For 8 films with (100) faces I calculated the work function and density of states near the Fermi level with optPBE-vdW in VASP 6.6.1. The results are in the table that follows. All structures used here had already been relaxed with r2SCAN.

<table>
<tr><th>crystal</th><th>crystal structure</th><th>film</th><th>work function (eV)</th><th>DOS within 0.2 eV of the Fermi level (states/eV per atom)</th></tr>
<tr><td>BaPt4Si4(100)</td><td>I4/m</td><td>12.7 Å</td><td>4.391</td><td>0.39</td></tr>
<tr><td>BaAg2Ge2(100)</td><td>I4/mmm</td><td>6.8 Å</td><td>3.841</td><td>0.45</td></tr>
<tr><td>GaNi7P2(100)</td><td>I4/mmm</td><td>3.6 Å</td><td>4.912</td><td>0.93</td></tr>
<tr><td>Ba2Cu3O5(100)</td><td>Cmmm</td><td>7.9 Å</td><td>4.222</td><td>0.78</td></tr>
<tr><td>Sc5GeTe4(100)</td><td>I4/m</td><td>9.1 Å</td><td>3.523</td><td>0.69</td></tr>
<tr><td>LaTiO3(100)</td><td>Pnma</td><td>11.2 Å</td><td>3.026</td><td>0.46</td></tr>
<tr><td>WMo8(100)</td><td>I4/mmm</td><td>9.4 Å</td><td>4.109</td><td>0.97</td></tr>
<tr><td>Nb5W2(100)</td><td>I4/mmm</td><td>6.4 Å</td><td>3.991</td><td>1.21</td></tr>
</table>

The density of states near the Fermi level ranges from 0.39 states/eV per atom for BaPt4Si4(100) to 1.21 states/eV per atom for Nb5W2(100). Density of states near the Fermi level and work function do not appear to be related in any obvious way here.